This brief covers 9 films with (10-10) faces. Their ionisation energy, minimum direct gap and electron affinity were calculated with PBE, run in VASP. Structures come from an earlier relaxation with PBEsol.

```
crystal       crystal structure              film  ionisation energy (eV)  minimum direct gap (eV)  electron affinity (eV)
BaNaP(10-10)              P-62m            13.6 Å                    2.37                      0.6                    1.78
SnC(10-10)             wurtzite  15.4 Å, H-capped                    4.44                      1.5                    2.92
SiGe(10-10)            wurtzite   6.8 Å, H-capped                    4.56                      1.1                    3.51
GaAs(10-10)            wurtzite            13.8 Å                    4.84                      0.8                    4.01
HgS(10-10)               P6_3mc             3.6 Å                    5.04                      0.8                    4.20
CuCl(10-10)            wurtzite            12.9 Å                    5.31                      1.2                    4.13
CdSe(10-10)            wurtzite             7.5 Å                    5.64                      1.4                    4.26
ZnS(10-10)             wurtzite            13.1 Å                    5.94                      2.3                    3.60
AgCl(10-10)            wurtzite             7.3 Å                    6.14                      1.5                    4.65
```

Of all the entries, AgCl(10-10) has the largest electron affinity, at 4.65 eV. The smallest electron affinity, 1.78 eV, is found for BaNaP(10-10). Where the ionisation energy is higher, the electron affinity is mostly larger too. ZnS(10-10) and HgS(10-10) run against this: ZnS(10-10) has the higher ionisation energy (5.94 eV against 5.04 eV), yet its electron affinity is smaller, 3.60 eV against 4.20 eV.